## Density of states near the Fermi level, work function and maximum atomic spin moment, calculated for films with (110) faces

The table gives density of states near the Fermi level, work function and maximum atomic spin moment for 10 films with (110) faces, calculated with PBE in GPAW. The structures used here had been relaxed with PBEsol.

```
crystal	crystal structure	film	DOS within 0.2 eV of the Fermi level (states/eV per atom)	work function (eV)	max. spin moment of an atom (μB)
FePt(110)	P4/mmm	7.6 Å	1.092	5.0	3.006
Co3Ni2Si10(110)	–	10 Å, Ni at the surface	0.452	4.7	0.262
FeCo2Ge(110)	Heusler	8.0 Å	0.565	4.7	2.881
V2PtIr(110)	–	8 Å, Pt at the surface	1.256	4.8	0.630
AlFeCo2(110)	Heusler	8.0 Å	0.679	4.5	2.642
Mg2ZnFeO4(110)	–	8 Å, Fe at the surface	0.451	2.6	3.370
Ni2AgAu(110)	–	8 Å, Au at the surface	1.401	5.1	0.481
NbZn2Fe(110)	P4/mmm	3.9 Å	0.541	4.1	2.413
MnBe2Co(110)	Heusler	5.6 Å	0.673	4.8	3.081
Al2CoAg(110)	P4/mmm	8.1 Å	0.488	4.7	0.001
```

A higher density of states near the Fermi level tends to go with a larger work function, though not without exceptions. The tendency fails for AlFeCo2(110) and Co3Ni2Si10(110): density of states near the Fermi level 0.679 states/eV per atom against 0.452 states/eV per atom, work function 4.5 eV against 4.7 eV. The crystal with the higher density of states near the Fermi level, AlFeCo2(110), has the smaller work function. For Co3Ni2Si10(110) and Mg2ZnFeO4(110) the densities of states near the Fermi level are nearly equal, 0.452 states/eV per atom and 0.451 states/eV per atom, while the work functions differ clearly, 4.7 eV and 2.6 eV.